Below are distance to the site's neighbours, change in volume per atom and substitution energy for 18 phosphorus-doped crystals. These are calculated values, obtained with MACE-MPA-0 in MACE.

| crystal | crystal structure | defect | mean distance to neighbours (Å) | change in volume (%) | substitution energy (eV) |
|---|---|---|---|---|---|
| Ba2TiNbO6 | P4/mmm | P-doped, cell of 40 atoms | 2.294 | 3.65 | 6.0 |
| AlAgO2 | Pna2_1 | P-doped, cell of 32 atoms | 2.360 | 3.42 | 4.4 |
| Sc3InO | Pm-3m | P-doped, cell of 35 atoms | 2.414 | 3.91 | 4.2 |
| LaSc2RuO6 | R3 | P-doped, cell of 40 atoms | 2.458 | 2.27 | 4.0 |
| SrNb2PbO6 | P4/mmm | P-doped, cell of 30 atoms | 2.314 | 2.93 | 3.6 |
| Ti2N | I4_1/amd | P-doped, cell of 30 atoms | 2.285 | 3.09 | 3.2 |
| OsO2 | P4_2/mnm | P-doped, cell of 24 atoms | 2.101 | 4.92 | 2.7 |
| HfN | rock salt | P-doped, cell of 32 atoms | 2.408 | 2.36 | 2.5 |
| CuO | P4_2/mmc | P-doped, cell of 32 atoms | 2.148 | 2.53 | 2.2 |
| AlGa3In2N6 | P3m1 | P-doped, cell of 48 atoms | 2.236 | 2.98 | 1.9 |
| MoSi3C4 | P3m1 | P-doped, cell of 32 atoms | 2.167 | 2.75 | 1.8 |
| Zn2SeS | P-4m2 | P-doped, cell of 32 atoms | 2.310 | 0.35 | 1.4 |
| MgZn3TeS3 | P3m1 | P-doped, cell of 32 atoms | 2.318 | -2.52 | 0.4 |
| TiSiC2 | P3m1 | P-doped, cell of 48 atoms | 2.238 | 1.53 | 0.3 |
| Ca4BiAs | I4mm | P-doped, cell of 30 atoms | 3.197 | -0.39 | 0.3 |
| Ti5Se4 | I4/m | P-doped, cell of 27 atoms | 2.505 | -0.56 | 0.2 |
| Al3CuAs2Se2 | P-4m2 | P-doped, cell of 32 atoms | 2.391 | -0.78 | -0.3 |
| FeReAs | P-62m | P-doped, cell of 27 atoms | 2.173 | -1.02 | -1.7 |

P-doped Ba2TiNbO6 has the highest substitution energy in the table, at 6.0 eV. P-doped FeReAs has the lowest, at -1.7 eV. A larger change in volume per atom tends to go with a higher substitution energy. This is a tendency, not a strict rule.

P-doped AlGa3In2N6 and P-doped LaSc2RuO6 go against this tendency. P-doped AlGa3In2N6 has the larger change in volume per atom of the two (2.98 % against 2.27 %). Yet its substitution energy is lower: 1.9 eV against 4.0 eV. Averaged over the 3 crystals that contain arsenic, the substitution energy is -0.6 eV. Over the remaining crystals it is 2.6 eV.

Each defect is neutral. Its energy assumes that atoms are exchanged with the pure elements.